### Sheets that contain tin compared by minimum direct gap and ionisation energy

The table lists the minimum direct gap and ionisation energy of 13 sheets that contain tin, calculated with r2SCAN+D3(BJ) in the unnamed code.

| crystal | form | minimum direct gap (eV) | ionisation energy (eV) |
|---|---|---|---|
| MgSn2O3 | 2 layers | 0.8 | 4.27 |
| HfSn3S8 | 2 layers | 1.4 | 7.05 |
| Ga2SnI6 | 4 layers | 2.3 | 5.83 |
| ZrSnS4 | single layer | 1.3 | 6.92 |
| Zr2TiSnN4Cl4 | 2 layers | 1.8 | 6.83 |
| BaSnF4 | 2 layers | 3.8 | 5.93 |
| SnF4 | single layer | 5.3 | 11.21 |
| Sn3Se4S2 | single layer | 1.6 | 6.54 |
| FeSn2C6N6 | 2 layers | 4.1 | 5.58 |
| SnS2 | 3 layers | 2.1 | 7.05 |
| TiSn3SeS7 | single layer | 0.8 | 6.77 |
| Sn3TeSe8 | single layer | 1.2 | 5.75 |
| Hf3SnSe2S6 | single layer | 0.3 | 6.57 |

Of the crystals listed, SnF4 has the largest minimum direct gap, 5.3 eV, and Hf3SnSe2S6 has the smallest, 0.3 eV. Here the ionisation energy and the minimum direct gap do not vary together in any recognizable way.